Below are calculated values of the maximum shift of a host atom and gap between filled and empty levels for 7 point defects in crystals that contain oxygen, obtained with PBEsol in Quantum ESPRESSO.

| crystal | crystal structure | defect | max. shift of a host atom (Å) | gap between filled and empty levels (eV) |
|---|---|---|---|---|
| Hf4Ti2SiGeO16 | P-4m2 | Ti-on-Hf antisite (site 1 of 3), cell of 24 atoms | 0.1 | 2.44 |
| LaYAl2O6 | R32 | Y-on-La antisite, cell of 40 atoms | 0.1 | 4.69 |
| NaCrO2 | C2/m | Na vacancy, cell of 31 atoms | 0.1 | 0.00 |
| CrFeO3 | R-3 | Fe vacancy, cell of 39 atoms | 0.2 | 0.06 |
| Zr3HfO8 | I-42m | Zr vacancy (site 1 of 2), cell of 23 atoms | 0.3 | 0.00 |
| NbO2 | I4_1/a | H interstitial, cell of 25 atoms | 0.4 | 0.00 |
| Al2O3 | R-3c | O interstitial, cell of 41 atoms | 0.7 | 4.73 |

Across this set, knowing the gap between filled and empty levels of a crystal says little about its maximum shift of a host atom. A similar gap between filled and empty levels, 4.69 eV for the Y-on-La antisite in LaYAl2O6 and 4.73 eV for the O interstitial in Al2O3, does not mean a similar maximum shift of a host atom here: the values are 0.1 Å and 0.7 Å.